For 11 films that contain phosphorus I calculated the density of states near the Fermi level, surface energy and work function with PBE, using GPAW 26.7.0. The results are in the table.

| crystal | crystal structure | film | DOS within 0.2 eV of the Fermi level (states/eV per atom) | surface energy (J/m²) | work function (eV) |
|---|---|---|---|---|---|
| InSb2P3(11-20) | P-6m2 | 9.3 Å | 0.20 | 0.15 | 4.55 |
| InP(001) | rock salt | 8.3 Å | 0.59 | 0.41 | 4.78 |
| Al2AsP(11-20) | R-3m | 16.4 Å | 0.36 | 0.77 | 4.67 |
| ScCuP2(100) | P4/nmm | 7.2 Å | 0.34 | 1.31 | 4.21 |
| CrFeBP(100) | Pmn2_1 | 5.1 Å | 0.57 | 1.65 | 4.78 |
| ZrCoP2(100) | P4/nmm | 5.4 Å | 0.77 | 1.77 | 4.35 |
| CoReP(001) | Pnma | 10.1 Å | 0.90 | 2.23 | 4.53 |
| NbP(11-20) | WC type | 10.0 Å | 0.58 | 2.34 | 4.01 |
| MnP(100) | Pnma | 5.2 Å | 0.76 | 2.37 | 4.83 |
| TaNb2P3(11-20) | P-6m2 | 10.0 Å | 0.54 | 2.40 | 4.05 |
| TaVP2(010) | Imm2 | 4.9 Å | 0.88 | 2.70 | 4.71 |

Of all the crystals in the table, MnP(100) came out with the largest work function, 4.83 eV, while NbP(11-20) came out with the smallest work function, 4.01 eV. Plotting the density of states near the Fermi level against the work function for these crystals gave no clear pattern. With almost equal work function, 4.55 eV for InSb2P3(11-20) and 4.53 eV for CoReP(001), the two still differed clearly in density of states near the Fermi level, 0.20 states/eV per atom against 0.90 states/eV per atom.